## Gold-doped crystals: substitution energy and maximum gap near the Fermi level

This table lists substitution energy and maximum gap near the Fermi level for 9 gold-doped crystals, all calculated with PBEsol in GPAW 26.7.0.

```json
[
  {"crystal": "Mg2GaAgS4", "crystal structure": "Pmn2_1", "defect": "Au-doped, cell of 32 atoms", "substitution energy (eV)": 0.57, "max. gap near the Fermi level (eV)": 1.95},
  {"crystal": "MgZnGe2O6", "crystal structure": "R3", "defect": "Au-doped, cell of 40 atoms", "substitution energy (eV)": 5.17, "max. gap near the Fermi level (eV)": 1.09},
  {"crystal": "Y2CoAgSb2", "crystal structure": "R3m", "defect": "Au-doped, cell of 24 atoms", "substitution energy (eV)": -0.77, "max. gap near the Fermi level (eV)": 0.47},
  {"crystal": "ZnCd3Te4", "crystal structure": "P-43m", "defect": "Au-doped, cell of 32 atoms", "substitution energy (eV)": 1.24, "max. gap near the Fermi level (eV)": 0.54},
  {"crystal": "MgSe", "crystal structure": "zinc blende", "defect": "Au-doped, cell of 54 atoms", "substitution energy (eV)": 3.66, "max. gap near the Fermi level (eV)": 1.79},
  {"crystal": "Zn5SeS4", "crystal structure": "Cm", "defect": "Au-doped, cell of 30 atoms", "substitution energy (eV)": 2.64, "max. gap near the Fermi level (eV)": 1.49},
  {"crystal": "ZnCdGe2P4", "crystal structure": "I-4", "defect": "Au-doped, cell of 32 atoms", "substitution energy (eV)": 0.58, "max. gap near the Fermi level (eV)": 0.82},
  {"crystal": "CdTe", "crystal structure": "I-4m2", "defect": "Au-doped, +0.75% biaxial strain in the (001) plane, cell of 32 atoms", "substitution energy (eV)": 1.28, "max. gap near the Fermi level (eV)": 0.38},
  {"crystal": "MgZnO2", "crystal structure": "Pmmm", "defect": "Au-doped, cell of 48 atoms", "substitution energy (eV)": 7.60, "max. gap near the Fermi level (eV)": 0.55}
]
```

There's no obvious trend connecting maximum gap near the Fermi level with substitution energy in these data.

The defect energies are for neutral defects, with atoms exchanged with the pure elements.